**Calculated bulk modulus and shear modulus of crystals that contain tellurium**

Below are calculated values for 9 crystals that contain tellurium. The table gives the bulk modulus and shear modulus, computed with MACE-MPA-0 in MACE. The formula alone gives the mean atomic mass. No calculation was needed for it.

| crystal | structure | mean atomic mass (u) | bulk modulus (GPa) | shear modulus (GPa) |
|---|---|---|---|---|
| DyTlTeSe | R3m | 143 | 32.47 | 20 |
| CuBiTe2 | Pnma | 132 | 37.62 | 13 |
| LiLu4AlTe8 | F-43m | 125 | 32.11 | 13 |
| Zn2CoTe3 | Imm2 | 95 | 43.25 | 20 |
| Ga2Cu2Te3S | Pc | 85 | 49.42 | 22 |
| In6Te2C3S | Cm | 84 | 33.20 | 16 |
| Li3TaTe2Se2 | F-43m | 77 | 14.66 | 7 |
| Zn3TeO2 | Imm2 | 59 | 80.24 | 24 |
| Mg4CdTeS4 | R3m | 47 | 47.10 | 15 |

The highest bulk modulus belongs to Zn3TeO2, at 80.24 GPa. The lowest belongs to Li3TaTe2Se2, at 14.66 GPa. In general, a higher bulk modulus goes with a higher shear modulus. Mg4CdTeS4 and DyTlTeSe break the tendency. With 47.10 GPa, Mg4CdTeS4 has a higher bulk modulus than DyTlTeSe, which has 32.47 GPa. Yet the shear modulus of Mg4CdTeS4, 15 GPa, is lower than that of DyTlTeSe, 20 GPa.